The table below holds the band gap, mean nearest-neighbour distance and ionisation energy of 9 films with (11-20) faces, obtained from LDA calculations performed in VASP 6.6.1.

```
crystal            crystal structure    film  band gap (eV)  mean nearest-neighbour distance (Å)  ionisation energy (eV)
MgZn4S5(11-20)                   R3m   3.8 Å           2.73                                 2.23                   6.222
Zn4SeS3(11-20)                  P3m1   5.7 Å           2.62                                 2.26                   6.303
ScInO3(11-20)                    R3c  10.7 Å           2.35                                 2.03                   6.837
LiBSe2(11-20)                   P3m1   3.5 Å           2.20                                 2.04                   5.811
CdPbTeSe(11-20)                  R3m   6.4 Å           1.53                                 2.72                   5.134
Ga2InSbAs2(11-20)               P3m1   8.4 Å           0.75                                 2.48                   4.945
Hg2TeSe(11-20)                  P3m1   8.9 Å           0.72                                 2.63                   5.363
ScInCu2O4(11-20)               P-3m1   4.8 Å           0.51                                 1.85                   4.624
Al5AsP4(11-20)                   R3m   5.8 Å           0.30                                 2.34                   5.674
```

MgZn4S5(11-20) has the largest band gap in the table at 2.73 eV, while Al5AsP4(11-20) has the smallest at 0.30 eV. A larger band gap mostly goes with a higher ionisation energy. Ga2InSbAs2(11-20) departs from this trend: its band gap of 0.75 eV exceeds the 0.30 eV of Al5AsP4(11-20), yet its ionisation energy of 4.945 eV is lower than the 5.674 eV of Al5AsP4(11-20).